# Calculated electron affinity, ionisation energy and band gap of films with (100) faces

This entry gives the calculated electron affinity, ionisation energy and band gap for 9 films with (100) faces, obtained with HSE06 in VASP. The geometries rest on a prior relaxation with r2SCAN, a different method from the one used for the values.

```
crystal	crystal structure	film	electron affinity (eV)	ionisation energy (eV)	band gap (eV)
Sc3InN4(100)	I4/mmm	4.5 Å	2.2	4.466	2.274
SnPb2Te2Se(100)	Imm2	4.4 Å	3.3	4.730	1.400
Ga3In2Sb5(100)	Imm2	6.7 Å	4.3	5.017	0.701
Al2Ga3Sb5(100)	Imm2	6.5 Å	4.5	5.140	0.609
Al4GaSb5(100)	Imm2	6.5 Å	4.7	5.293	0.615
Zn5TeS4(100)	I-4m2	7.8 Å	3.2	5.580	2.413
GaTlSe2(100)	I4/mcm	4.0 Å	4.6	6.085	1.462
B3P2N(100)	Imm2	9.0 Å	4.2	6.176	1.990
ScTaO4(100)	I-4m2	3.9 Å	2.6	8.401	5.809
```

Crystals with a larger band gap tend to have a smaller electron affinity, though not in every case. One exception involves GaTlSe2(100) and Ga3In2Sb5(100). The band gap of GaTlSe2(100) (1.462 eV) exceeds that of Ga3In2Sb5(100) (0.701 eV), while its electron affinity (4.6 eV) is larger than that of Ga3In2Sb5(100) (4.3 eV). Of all entries, ScTaO4(100) has the largest band gap (5.809 eV) and Al2Ga3Sb5(100) the smallest band gap (0.609 eV). The mean band gap is 0.847 eV for the 4 crystals that contain gallium and 2.777 eV for all other entries.